Below are the minimum direct gaps of 11 crystals that contain hafnium, as calculated using rev-vdW-DF2 in CP2K 2026.2. Relaxed structures from r2SCAN served as the starting point for these calculations. Unlike the other columns, the mean atomic mass is fixed by the formula and not calculated.

| crystal | structure | mean atomic mass (u) | minimum direct gap (eV) |
|---|---|---|---|
| Zr2HfTiO8 | C222 | 44.7 | 2.9 |
| Zr3HfO8 | P4/mmm | 48.3 | 3.5 |
| HfTiO4 | Pmmm | 48.4 | 1.9 |
| CaHfO3 | cubic perovskite | 53.3 | 4.2 |
| HfSn3O8 | Cmmm | 55.2 | 1.0 |
| Ba2HfTiO6 | P4/mmm | 59.7 | 2.4 |
| HfSnO4 | P-42_1m | 60.2 | 2.6 |
| BaSrHf2O6 | P4/mmm | 67.8 | 4.0 |
| LaHfNO2 | Pmma | 72.7 | 1.2 |
| Sr2Hf2TeO5 | I422 | 74.0 | 1.8 |
| Hf3N2O3 | Cmcm | 76.4 | 3.6 |

No clear trend links minimum direct gap with mean atomic mass across these crystals. The minimum direct gap ranges from 1.0 eV for HfSn3O8 to 4.2 eV for CaHfO3.